### Calculated minimum direct gaps for crystals that contain antimony

For 6 crystals that contain antimony, the minimum direct gaps given here were computed with B3LYP, using PySCF. All structures were first relaxed with r2SCAN, and the properties were then calculated on those geometries. The mean atomic mass needs no calculation of this kind, since it is fixed by the formula of each crystal.

| crystal | minimum direct gap (eV) | mean atomic mass (u) |
|---|---|---|
| GaSb (zinc blende) | 0.9 | 95.7 |
| AlIn3Sb4 (Amm2) | 0.9 | 107.3 |
| AlGa3Sb4 (Amm2) | 1.2 | 90.4 |
| AlSb (zinc blende) | 2.7 | 74.4 |
| TiCoSb (half-Heusler) | 2.9 | 76.2 |
| BSb (zinc blende) | 4.2 | 66.3 |

Replacing one element by the next one down its group lowers the minimum direct gap at every step: BSb 4.2 eV, AlSb 2.7 eV, GaSb 0.9 eV. Sorting the table by minimum direct gap shows the mean atomic mass changing in the opposite direction in most cases, if not in all. Among the crystals that break the pattern are TiCoSb and AlSb, where a larger minimum direct gap for TiCoSb (2.9 eV against 2.7 eV) goes with a higher mean atomic mass (76.2 u against 74.4 u).